We calculate elastic constant C13, density and elastic constant C44 for 8 crystals of three elements with PBEsol, using VASP 6.6.1, and list them below.

```
crystal	C13 (GPa)	density (g/cm³)	C44 (GPa)
NiAgIr2 (P4/mmm)	211.86	16.6	119.9
LaAsO4 (I4_1/a)	98.04	5.8	54.7
CoCu2Ag (P-6m2)	97.65	9.7	46.2
Cd2SnS3 (P-3m1)	56.77	5.8	36.1
AlIn3P4 (P3m1)	38.91	4.3	28.0
MgSnSe3 (R-3)	38.86	5.2	17.8
BaAlPb (P-6m2)	17.85	6.3	26.9
NaGaTe2 (I4/mcm)	10.77	5.2	11.4
```

Across the table, densities and elastic constants C44 mostly rise together. Compare MgSnSe3 with AlIn3P4: the density of MgSnSe3 is higher at 5.2 g/cm³ (against 4.3 g/cm³), but its elastic constant C44 of 17.8 GPa is lower than the 28.0 GPa of AlIn3P4. The density is highest for NiAgIr2, at 16.6 g/cm³, and lowest for AlIn3P4, at 4.3 g/cm³.